For 8 vanadium-doped crystals, the substitution energy and density of states near the Fermi level were calculated with r2SCAN, using VASP. The results are gathered in the table below.

```
crystal  crystal structure                     defect  substitution energy (eV)  DOS within 0.4 eV of the Fermi level (states/eV per atom)
Pd                     fcc  V-doped, cell of 27 atoms                      -1.8                                                      1.460
TiAg                P4/nmm  V-doped, cell of 32 atoms                       0.7                                                      0.600
HfW2           cubic Laves  V-doped, cell of 24 atoms                       0.0                                                      0.447
Ta2NbC3              P-3m1  V-doped, cell of 24 atoms                       0.5                                                      0.333
TaNbC                 P3m1  V-doped, cell of 27 atoms                       0.4                                                      0.316
TiAl6Mo               C2/m  V-doped, cell of 48 atoms                       0.1                                                      0.254
NbSiAs              P4/nmm  V-doped, cell of 24 atoms                       0.8                                                      0.231
ZrHf3C4               Pmmm  V-doped, cell of 32 atoms                       1.8                                                      0.164
```

There is a tendency in the table for the substitution energy to be lower where the density of states near the Fermi level is higher. An exception is V-doped TiAg. Its density of states near the Fermi level (0.600 states/eV per atom) is higher than that of V-doped TiAl6Mo (0.254 states/eV per atom), while its substitution energy (0.7 eV) is higher than that of V-doped TiAl6Mo (0.1 eV). The density of states near the Fermi level of V-doped Pd, 1.460 states/eV per atom, is the highest in the table, while that of V-doped ZrHf3C4, 0.164 states/eV per atom, is the lowest.

The defects are neutral, and their energies refer to atoms exchanged with the pure elements.